**Crystals that contain germanium: longitudinal speed of sound and elastic constant C44**

Below are the longitudinal speed of sound and elastic constant C44 of 7 crystals that contain germanium. All values come from MACE-MPA-0 calculations run in MACE.

| crystal | structure | longitudinal speed of sound (km/s) | C44 (GPa) |
|---|---|---|---|
| Cd2GeO4 | I-42d | 4.06 | 31 |
| Mn2CdFe4Ge | R-3m | 4.73 | 38 |
| Pd6SiGeSn | P-6 | 4.34 | 58 |
| CdCoNiGe | P4mm | 4.64 | 61 |
| HfGeO4 | I4_1/amd | 6.40 | 74 |
| Fe6Ge2B | P-62m | 5.53 | 102 |
| Ti3Co3SiGe2 | P-62m | 6.40 | 109 |

The highest elastic constant C44 in the table belongs to Ti3Co3SiGe2, at 109 GPa, and the lowest to Cd2GeO4, at 31 GPa. Where the elastic constant C44 is higher, the longitudinal speed of sound is mostly higher too. Compare Pd6SiGeSn and Mn2CdFe4Ge: the elastic constant C44 is 58 GPa for Pd6SiGeSn and 38 GPa for Mn2CdFe4Ge, while the longitudinal speed of sound is 4.34 km/s and 4.73 km/s. So the crystal with the higher elastic constant C44 here has the lower longitudinal speed of sound.